We consider 16 films that contain lithium. Their surface energy, band gap and ionisation energy were calculated with Quantum ESPRESSO at the LDA level and are listed below.

```
crystal           crystal structure    film  surface energy (J/m²)  band gap (eV)  ionisation energy (eV)
Li2TaNbN4(010)                 C2/m   7.6 Å                  2.426           0.51                    4.63
LiSi2N3(110)                 Cmc2_1   9.1 Å                  1.981           3.62                    5.82
Li3AlGa2O6(100)                C2/m   8.6 Å                  1.901           2.16                    5.52
LiGaO2(11-20)                  R-3m   8.7 Å                  1.883           2.72                    6.23
LiZrSiP(100)                 P4/nmm   3.5 Å                  1.722           0.37                    3.98
LiTaO3(11-20)                   R3c   7.6 Å                  1.696           3.09                    7.29
Li2NbBiO6(11-20)                R-3   7.7 Å                  1.323           1.05                    7.29
LiAsO3(11-20)                   R-3   7.2 Å                  1.293           2.74                    7.87
Li3Zn2SbO6(010)                C2/m   4.5 Å                  1.246           2.31                    5.83
LiNbO3(11-20)                   R3c   5.1 Å                  1.217           3.56                    6.94
Li2HfO3(100)                   C2/m  18.7 Å                  0.724           4.14                    6.29
LiZnSb(11-20)                P6_3mc   4.3 Å                  0.661           0.93                    4.48
LiF(001)                  rock salt  17.6 Å                  0.493           7.17                    8.03
LiAgS(100)                     Cmcm   6.8 Å                  0.464           1.96                    5.18
Li5Br2Cl3(11-20)               R-3m   7.2 Å                  0.397           4.59                    6.63
RbLiO(11-20)               P6_3/mmc   3.4 Å                  0.352           0.96                    2.11
```

The band gap is largest for LiF(001), at 7.17 eV, and smallest for LiZrSiP(100), at 0.37 eV. In general, a higher ionisation energy goes together with a larger band gap. An exception is Li2NbBiO6(11-20). Its ionisation energy of 7.29 eV exceeds the 5.82 eV of LiSi2N3(110), but its band gap, 1.05 eV, is smaller than that of LiSi2N3(110), 3.62 eV. The tendency is also not followed by LiAsO3(11-20) and Li2HfO3(100). In this pair it is LiAsO3(11-20) that has the higher ionisation energy, at 7.87 eV compared with 6.29 eV for Li2HfO3(100). Its band gap, however, is smaller, amounting to 2.74 eV as against 4.14 eV.